## The change in volume per atom and distance to the site's neighbours of point defects in crystals that contain copper from calculation

The following table reports calculated values of the change in volume per atom and distance to the site's neighbours for 9 point defects in crystals that contain copper, obtained at the PBEsol level in VASP 6.6.1.

| crystal | crystal structure | defect | change in volume (%) | mean distance to neighbours (Å) |
|---|---|---|---|---|
| Cu2ZnSnS4 | I-4 | 12.5% Cl | 3.104 | 2.5917 |
| Ca3Cu8 | Im-3m | 3.12% Cd | 1.936 | 2.5858 |
| CaCuP | P6_3/mmc | S-doped, cell of 24 atoms | 0.182 | 2.3457 |
| Ga2InCuO4 | P-6m2 | 25% As | 19.506 | 2.7609 |
| Cu4BrCl3 | P3m1 | 25% Mg | 7.824 | 2.7841 |
| Ti2CuS4 | spinel | 12.5% As | 1.800 | 2.4583 |
| Cu3N | ReO3 type | P-doped, cell of 32 atoms | 1.531 | 2.2086 |
| NiCu9Pt2 | P4/mmm | 5.56% Au | 2.032 | 2.5834 |
| Cu2ZnSnSe4 | I-42m | Mg-doped, cell of 40 atoms | -0.738 | 2.5530 |

The distance to the site's neighbours spans the range from 2.2086 Å for P-doped Cu3N to 2.7841 Å for Cu4BrCl3 with 25% Mg. On the whole, the distance to the site's neighbours and the change in volume per atom rise together: where the distance to the site's neighbours is larger, the change in volume per atom is usually larger too. One departure from the trend concerns Mg-doped Cu2ZnSnSe4 and P-doped Cu3N. Although the distance to the site's neighbours of Mg-doped Cu2ZnSnSe4 is larger, at 2.5530 Å compared with 2.2086 Å, its change in volume per atom is smaller, -0.738 % against 1.531 %.